# The maximum gap near the Fermi level and maximum atomic spin moment of point defects in crystals that contain oxygen

For 10 point defects in crystals that contain oxygen, we calculated the maximum gap near the Fermi level and maximum atomic spin moment with vdW-DF-C09 in SIESTA, and the results are listed in the table. Keep in mind that the structures were not relaxed with the same method: the relaxation was done with PBEsol.

```
crystal    crystal structure                                                              defect  max. gap near the Fermi level (eV)  max. spin moment of an atom (μB)
Y2Si2O7                 C2/m                                          Al-doped, cell of 33 atoms                                4.74                             0.376
ScAlCu2O4               P2/m                                 Cu-on-Al antisite, cell of 32 atoms                                1.79                             0.648
Na2SeO3                 P321                                        Se vacancy, cell of 35 atoms                                1.99                             0.645
ScInCdO4                 R3m                                        Cd vacancy, cell of 27 atoms                                1.45                             0.439
MnMoO4                  P2/c                                          In-doped, cell of 24 atoms                                0.25                             4.179
La2O3                   C2/m  N-doped, −1% biaxial strain in the (11-20) plane, cell of 30 atoms                                2.53                             0.696
ZrTi3O8                   Cm                          Ti vacancy (site 2 of 3), cell of 35 atoms                                1.49                             0.660
ZrHfO4                    Pc                                        Zr vacancy, cell of 23 atoms                                3.65                             0.903
LiCoO2                  R-3m                                        Li vacancy, cell of 27 atoms                                0.84                             0.124
CaZnO2                  P3m1                                          Ag-doped, cell of 48 atoms                                1.33                             0.326
```

In this table there is no clear relation between maximum atomic spin moment and maximum gap near the Fermi level. The maximum atomic spin moment runs from 0.124 μB for the Li vacancy in LiCoO2 up to 4.179 μB for In-doped MnMoO4.